For 11 crystals of space group Pmm2 that contain iridium, the table gives the density and volume per atom as calculated in VASP at the PBE level. The mean atomic mass is not a calculated result. It follows directly from the formula.

| crystal | density (g/cm³) | volume per atom (Å³) | mean atomic mass (u) |
|---|---|---|---|
| RhIr5 | 20.318 | 14.493 | 177.3 |
| PtIrWMo | 18.174 | 15.237 | 166.8 |
| Ag2AuIr | 14.915 | 16.837 | 151.2 |
| Rh3Ir | 14.649 | 14.196 | 125.2 |
| Co2RhIr | 13.543 | 12.660 | 103.2 |
| Co2NiIr | 12.777 | 11.982 | 92.2 |
| CoIrSiGe | 10.889 | 13.415 | 88.0 |
| NiIrSiGe | 10.765 | 13.559 | 87.9 |
| NiIrSi2 | 9.928 | 12.840 | 76.8 |
| PtIr2RuSi8 | 7.992 | 15.674 | 75.4 |
| Al12CuIr3 | 6.419 | 15.585 | 60.2 |

The order by mean atomic mass and the order by density agree for every crystal in the table. RhIr5 has the highest density in the table, 20.318 g/cm³, and Al12CuIr3 has the lowest density, 6.419 g/cm³. For the 3 entries that contain rhodium, the mean density comes to 16.170 g/cm³. The other entries average 11.482 g/cm³.